For 16 crystals that contain oxygen, I calculated the band gaps with PBEsol in CP2K, and the results are in the table below. The crystal structures were relaxed with PBE before these calculations. The mean atomic mass in the table is not a calculated result. It follows directly from the formula.

| crystal | mean atomic mass (u) | band gap (eV) |
|---|---|---|
| LiInIr4O8 (F-43m) | 73 | 0.000 |
| VO2 (P3_121) | 28 | 0.000 |
| ZrNbO4 (P-4m2) | 41 | 0.000 |
| BaCrO2 (P4/mmm) | 55 | 0.000 |
| MgZn3Cd2O6 (R3) | 45 | 0.477 |
| CdSnO3 (C2/m) | 56 | 0.585 |
| GeO2 (rutile) | 35 | 0.964 |
| LaTi2AgO6 (P4/mmm) | 44 | 1.734 |
| SnSiO4 (P-6m2) | 35 | 2.641 |
| ZnWO4 (P2/c) | 52 | 2.803 |
| GeO2 (P4_12_12) | 35 | 3.113 |
| Sr2HfSnO6 (P4/m) | 57 | 3.154 |
| ZrTiO4 (Pmn2_1) | 34 | 3.186 |
| Sc3TaO7 (C222_1) | 39 | 3.415 |
| BaSrHf2O6 (Pmm2) | 68 | 3.519 |
| LaYTa2O8 (P2) | 60 | 3.911 |

No clear link shows up between the band gap and the mean atomic mass in this set. GeO2 (P4_12_12) and Sr2HfSnO6 have nearly the same band gap (3.113 eV and 3.154 eV), but clearly different values of the mean atomic mass: 35 u against 57 u.